For 13 crystals of space group P3m1 that contain nitrogen we calculated the minimum direct gaps with G0W0@PBE, using VASP, and collected the results in the table below. All crystal structures were first relaxed with PBEsol, and the calculations were then done on those structures. Keep in mind that the mean atomic mass is fixed by the formula alone and is not a calculated result.

| crystal | mean atomic mass (u) | minimum direct gap (eV) |
|---|---|---|
| Al3Ga2InN6 | 34.9 | 2.33 |
| AlB5N6 | 13.8 | 6.27 |
| ScAlN2 | 25.0 | 4.54 |
| GaIn2BN4 | 45.8 | 0.98 |
| Ga2InBN4 | 40.1 | 1.65 |
| ScAl2N3 | 23.5 | 4.13 |
| ScGa2N3 | 37.7 | 3.10 |
| AlGa2BN4 | 29.2 | 4.43 |
| Y2GaN3 | 48.3 | 2.07 |
| Al2GaInN4 | 36.8 | 2.16 |
| YGa3N4 | 44.3 | 2.54 |
| YGa2InN4 | 49.9 | 1.49 |
| BeCdNCl | 42.7 | 1.23 |

AlB5N6 has the largest minimum direct gap in the table, at 6.27 eV. The smallest minimum direct gap belongs to GaIn2BN4, at 0.98 eV. Across the table, a larger minimum direct gap tends to go with a lower mean atomic mass. Y2GaN3 and BeCdNCl go against this tendency. Y2GaN3 has the larger minimum direct gap of the two (2.07 eV against 1.23 eV), yet its mean atomic mass (48.3 u) is higher than that of BeCdNCl (42.7 u). ScGa2N3 and Al3Ga2InN6 also go against the tendency. The minimum direct gap of ScGa2N3 is 3.10 eV and that of Al3Ga2InN6 is 2.33 eV, while their mean atomic masses are 37.7 u and 34.9 u, so the mean atomic mass of ScGa2N3 is higher. The 6 crystals that contain aluminium have a mean minimum direct gap of 3.98 eV. The others have a mean of 1.87 eV.

These results do not establish that every crystal in the set can be made, and some of them exist only on paper.